### Crystals of two elements: transverse speed of sound, formation energy and shear modulus

The following 16 crystals of two elements were calculated with PET-OMat-S in UPET, and the table reports their transverse speed of sound, formation energy and shear modulus.

| crystal | structure | transverse speed of sound (km/s) | formation energy (eV/atom) | shear modulus (GPa) |
|---|---|---|---|---|
| MnB | I4_1/amd | 4.946 | -0.523 | 161 |
| CrCo2 | I4/mmm | 3.553 | 0.092 | 111 |
| Mn2Mo | P6_3/mmc | 3.185 | -0.121 | 94 |
| TaC | WC type | 3.030 | -0.233 | 126 |
| FePt | P4/mmm | 3.005 | -0.233 | 145 |
| Si5Pb | P3m1 | 2.942 | 0.245 | 36 |
| Co2Cu | I4/mmm | 2.881 | 0.103 | 75 |
| Co3B | P-3m1 | 2.780 | 0.042 | 63 |
| AlCu3 | Cu3Au type | 2.527 | -0.184 | 46 |
| Ru2P | antifluorite | 2.466 | -0.315 | 55 |
| AlCu8 | I4/mmm | 2.458 | -0.085 | 49 |
| CoGe2 | fluorite | 2.443 | -0.138 | 45 |
| Cu4Pt | R-3m | 2.299 | -0.048 | 62 |
| AgMo | Cmmm | 2.095 | 0.500 | 45 |
| MnPt3 | Cu3Au type | 2.052 | -0.370 | 74 |
| PbTe | rock salt | 1.502 | -0.412 | 18 |

Among the crystals listed, MnB has the highest shear modulus, at 161 GPa, while PbTe has the lowest, at 18 GPa. Taken as a whole, the entries with a higher transverse speed of sound also show a higher shear modulus in most cases. The trend does not hold for Si5Pb and MnPt3. Although the transverse speed of sound of Si5Pb is higher (2.942 km/s compared with 2.052 km/s), its shear modulus of 36 GPa is lower than the 74 GPa of MnPt3. For the 3 entries that contain manganese, the shear modulus averages 110 GPa. The corresponding mean for the other entries is 67 GPa.